### Formation energy and band gap calculated for crystals that contain hydrogen

The table below gives the formation energy and band gap for 20 crystals that contain hydrogen. All values were obtained from WC calculations carried out in SIESTA.

| crystal | formation energy (eV/atom) | band gap (eV) |
|---|---|---|
| LiNb2HO6 (R3) | -2.33 | 2.82 |
| TaNbH2O6 (R-3) | -2.14 | 2.01 |
| LaH2F (P6/mmm) | -1.71 | 2.28 |
| CaHCl (P6_3/mmc) | -1.66 | 3.58 |
| CaHBr (P6_3/mmc) | -1.52 | 3.18 |
| Li2AgHF2 (P-3m1) | -1.50 | 0.00 |
| CaHI (P6_3/mmc) | -1.32 | 2.65 |
| FeHO2 (Pmn2_1) | -1.30 | 0.00 |
| KNaHI (P4mm) | -0.90 | 3.59 |
| CaMgHN (I-4m2) | -0.85 | 1.30 |
| LaH2 (fluorite) | -0.74 | 0.00 |
| Li4AsH (I4_1/a) | -0.56 | 0.87 |
| NaWH3O (P-1) | -0.53 | 0.00 |
| Li4HN (I4_1/a) | -0.53 | 1.88 |
| FeHS2 (Pnnm) | -0.45 | 0.00 |
| CaGeH6 (R-3) | -0.05 | 0.00 |
| Na2ZnHgH6 (Fm-3m) | -0.04 | 0.00 |
| BaPbH6 (R-3m) | 0.04 | 0.00 |
| HgGeH6 (Fm-3m) | 0.26 | 0.00 |
| ZnGeH6 (R-3) | 0.26 | 0.00 |

In general, the formation energy decreases as the band gap increases, so that a larger band gap mostly goes with a lower formation energy. Comparing Li4HN and Li2AgHF2 shows a deviation from this behaviour, since Li4HN combines a larger band gap (1.88 eV against 0.00 eV) with a formation energy that is higher (-0.53 eV/atom against -1.50 eV/atom). The formation energy grows steadily along CaHCl -1.66 eV/atom, CaHBr -1.52 eV/atom, CaHI -1.32 eV/atom, a series in which one element descends through its group while the rest of the composition is unchanged. Band gaps calculated with WC are usually smaller than measured ones.